# Minimum direct gap, mean nearest-neighbour distance and density calculated for crystals that contain caesium

The following table gives minimum direct gap, mean nearest-neighbour distance and density for 7 crystals that contain caesium. The values were obtained with LAK, as implemented in VASP.

```
crystal               minimum direct gap (eV)  mean nearest-neighbour distance (Å)  density (g/cm³)
CsPbI3 (Cmcm)                           2.898                               3.4120            4.971
Cs2NaSbCl6 (Fm-3m)                      3.749                               2.8941            3.349
CsRbPb2Br6 (P4/mmm)                     2.398                               3.2276            4.329
Cs2NaInCl6 (Fm-3m)                      3.960                               2.7946            3.517
Cs4SnPb3Br12 (Im-3m)                    1.949                               3.2140            4.388
Cs2SnCl6 (Fm-3m)                        3.324                               2.7321            3.556
Cs2PbCl6 (Fm-3m)                        1.476                               2.8176            3.991
```

In general, the mean nearest-neighbour distance is larger where the density is higher. Cs2SnCl6 does not follow this tendency: its density is higher than that of Cs2NaSbCl6 (3.556 g/cm³ compared with 3.349 g/cm³), yet its mean nearest-neighbour distance is smaller (2.7321 Å compared with 2.8941 Å).

In this set, Cs2NaSbCl6 has the lowest density, 3.349 g/cm³, and CsPbI3 the highest, 4.971 g/cm³. The mean density is 3.603 g/cm³ for the 4 crystals that contain chlorine and 4.563 g/cm³ for all others.